# Values of surface energy and mean nearest-neighbour distance in films with (110) faces that contain molybdenum

This entry gives the calculated surface energy and mean nearest-neighbour distance for 8 films with (110) faces that contain molybdenum, obtained with PET-MAD-S 1.6 in UPET 0.3.1.

| crystal | crystal structure | film | surface energy (J/m²) | mean nearest-neighbour distance (Å) |
|---|---|---|---|---|
| WMo6(110) | C2/m | 8.7 Å | 3.2 | 2.5571 |
| Nb2WMo2(110) | C2/m | 8.5 Å | 3.0 | 2.6214 |
| Ta2W2Mo(110) | I4mm | 9.1 Å | 3.1 | 2.6782 |
| Nb3Mo4(110) | C2/m | 8.7 Å | 2.8 | 2.6110 |
| MoC(110) | zinc blende | 11.5 Å | 1.7 | 1.9852 |
| WMo4(110) | I4/m | 9.9 Å | 3.2 | 2.6319 |
| W6Mo(110) | C2/m | 13.0 Å | 3.7 | 2.6511 |
| WMoSi3Ge(110) | P4mm | 6.8 Å | 2.0 | 2.5483 |

The surface energy ranges from 1.7 J/m² for MoC(110) to 3.7 J/m² for W6Mo(110). The table shows a tendency for the mean nearest-neighbour distance to be larger when the surface energy is higher. Against the trend, the mean nearest-neighbour distance of WMo6(110) is smaller than that of Nb2WMo2(110), 2.5571 Å against 2.6214 Å, although its surface energy is higher, 3.2 J/m² against 3.0 J/m².